## Band gap and mean nearest-neighbour distance computed for crystals of space group R-3m

For 7 crystals of space group R-3m, the band gap and mean nearest-neighbour distance given below were obtained from PBEsol+D3(BJ) calculations performed with GPAW.

| crystal | band gap (eV) | mean nearest-neighbour distance (Å) |
|---|---|---|
| NaHF2 | 7.00 | 1.428 |
| B6O | 1.88 | 1.567 |
| B6Sb | 2.15 | 1.800 |
| CaSi2 | 0.00 | 2.598 |
| ZnPbS2 | 0.00 | 2.619 |
| Zn | 0.00 | 2.641 |
| NaInSe2 | 1.01 | 2.782 |

The largest mean nearest-neighbour distance in the table is that of NaInSe2, at 2.782 Å, whereas NaHF2, at 1.428 Å, has the smallest. Crystals with a larger mean nearest-neighbour distance tend to have a smaller band gap. An exception is NaInSe2: its mean nearest-neighbour distance (2.782 Å) is larger than that of CaSi2 (2.598 Å), yet its band gap (1.01 eV) is larger than that of CaSi2 (0.00 eV).